Using LDA in SIESTA, we calculated the band gaps of 7 crystals of space group Fddd, and the results are collected in the table below. The structures used here come from an earlier relaxation with PBE, a different method from the one used for the values. The mean atomic mass in the table is not a calculated result, but follows directly from each formula.

```
crystal     band gap (eV)  mean atomic mass (u)
K2TaAgS4              2.4                  61.9
LiAuTe                1.3                 110.5
K2Au2GeSe4            1.2                  95.6
Ag2SO4                1.1                  44.5
TiBrCl                0.4                  54.4
TiGe2                 0.0                  64.4
NbSn2                 0.0                 110.1
```

A similar mean atomic mass need not mean a similar band gap. LiAuTe and NbSn2 are all but level on mean atomic mass, at 110.5 u and 110.1 u, but their band gap comes to 1.3 eV and 0.0 eV respectively. There is no obvious pattern linking the mean atomic mass to the band gap in this set.